# Calculated Debye temperature, entropy at 298 K and band gap of crystals of three elements

The table covers 13 crystals of three elements. Each row gives Debye temperature, entropy at 298 K and band gap as calculated with PBEsol, using Quantum ESPRESSO.

| crystal | structure | elastic Debye temperature (K) | entropy at 298 K (J/(K·mol of atoms)) | band gap (eV) |
|---|---|---|---|---|
| SrCd2Sb2 | P-3m1 | 183.54 | 48 | 0.0 |
| Cu3AgI4 | P-43m | 160.55 | 47 | 1.1 |
| Cu2IBr | P-4m2 | 185.07 | 44 | 0.7 |
| MgPtSb | half-Heusler | 246.75 | 36 | 0.0 |
| Cu6AuPd | Fm-3m | 346.92 | 34 | 0.0 |
| Sr3CaO4 | Pm-3m | 477.44 | 27 | 3.2 |
| CaWO4 | I4_1/amd | 307.44 | 24 | 4.4 |
| Hf4CN3 | Pm-3m | 536.29 | 21 | 0.0 |
| YAsO4 | I4_1/amd | 482.85 | 19 | 3.7 |
| Ta2VB6 | R-3m | 749.82 | 14 | 0.0 |
| Ti2CN | P4/mmm | 980.95 | 13 | 0.0 |
| HfTiH4 | P4/mmm | 352.99 | 11 | 0.0 |
| ZrTi2B6 | R-3m | 1098.49 | 10 | 0.0 |

As a rule, though not a strict one, a crystal with a higher entropy at 298 K has a lower Debye temperature. Against this tendency, Hf4CN3 has a higher entropy at 298 K than HfTiH4 (21 J/(K·mol of atoms) against 11 J/(K·mol of atoms)) and yet a higher Debye temperature (536.29 K against 352.99 K). Of all the crystals here, ZrTi2B6 comes out with the highest Debye temperature (1098.49 K), while Cu3AgI4 has the lowest (160.55 K).